**Crystals of three elements and their band gap and effective electron mass**

This table covers band gap and effective electron mass for 7 crystals of three elements. The numbers come from calculations. They were run in the unnamed code with r2SCAN. A separate method was used for the structures. They were relaxed with PBEsol first.

\begin{tabular}{lrr}
\hline
crystal & band gap (eV) & electron mass (mₑ) \\
\hline
SnCO4 (C2/m) & 1.978 & 0.51 \\
WMoO6 (Amm2) & 1.662 & 0.44 \\
Ca5CdO6 (Cm) & 2.857 & 0.44 \\
Bi4SeS5 (P2\_1/m) & 1.348 & 0.38 \\
Ga5AsP4 (R3m) & 1.618 & 0.32 \\
Hf2Pb3S7 (I4/mmm) & 0.905 & 0.29 \\
CdPb3Te4 (R-3m) & 0.495 & 0.14 \\
\hline
\end{tabular}

The top value of the band gap belongs to Ca5CdO6: 2.857 eV. The bottom value belongs to CdPb3Te4: 0.495 eV. A larger effective electron mass mostly goes with a larger band gap. The link is not strict. An exception is SnCO4 compared with Ca5CdO6. Its effective electron mass is larger: 0.51 mₑ versus 0.44 mₑ. Its band gap is smaller: 1.978 eV versus 2.857 eV. Consider the crystals that contain oxygen. There are 3 of them. On average their band gap is 2.166 eV, against 1.092 eV for the others.